**Results for elemental crystals: elastic constant C12 and Debye temperature**

The table below lists the elastic constant C12 and Debye temperature of 6 elemental crystals, all calculated with MEAM in LAMMPS 22 Jul 2025.

```
crystal,C12 (GPa),elastic Debye temperature (K)
Zr (P6/mmm),81.94,236.59
Pd (fcc),176.77,279.26
Pd (P6_3/mmc),170.71,284.59
Cu (fcc),125.25,352.31
Mg (hcp),26.05,383.42
C (P6_3/mmc),352.63,1701.33
```

The Debye temperature and the elastic constant C12 seem to vary independently in this set of crystals, with no clear pattern linking them. C stands out with the highest Debye temperature in the table (1701.33 K), while the lowest Debye temperature belongs to Zr (236.59 K).